For 14 crystals that contain phosphorus, the volume per atom and density were calculated with PBE. The calculations were performed with VASP 6.6.1, and the results are collected in the table. The mean atomic mass is not a calculated quantity. It follows directly from the chemical formula.

| crystal | structure | mean atomic mass (u) | volume per atom (Å³) | density (g/cm³) |
|---|---|---|---|---|
| LaPt3P | P4/nmm | 151 | 18.72 | 13.40 |
| Hg2P | antifluorite | 144 | 24.33 | 9.83 |
| Sn3P2 | R-3m | 84 | 24.47 | 5.67 |
| ReP2 | P4/mmm | 83 | 16.24 | 8.46 |
| BaIn3P3 | Pm-3m | 82 | 31.61 | 4.31 |
| GaP2 | P4/mbm | 44 | 18.54 | 3.93 |
| Na6P2Te | P4/mmm | 36 | 29.17 | 2.07 |
| CsLi3P2 | R-3m | 36 | 28.63 | 2.08 |
| Sc2AlP3 | P-6m2 | 35 | 17.40 | 3.34 |
| Si2P3 | P-3m1 | 30 | 16.28 | 3.04 |
| Ti3PO6 | Fm-3m | 27 | 9.94 | 4.52 |
| Al4B3P | Pmmm | 21 | 13.21 | 2.69 |
| BP | Ibam | 21 | 12.34 | 2.81 |
| B3P2 | Fmmm | 19 | 9.87 | 3.18 |

Where the mean atomic mass is higher, the density is mostly higher too. An exception to this trend is Na6P2Te: its mean atomic mass is higher than that of B3P2 (36 u vs 19 u), yet its density is lower (2.07 g/cm³ vs 3.18 g/cm³).

Na6P2Te is less dense than B3P2 even though its atoms are heavier on average. This follows from the volume per atom, which is 29.17 Å³ for Na6P2Te and 9.87 Å³ for B3P2. The highest density in the table is found for LaPt3P, at 13.40 g/cm³, and the lowest for Na6P2Te, at 2.07 g/cm³.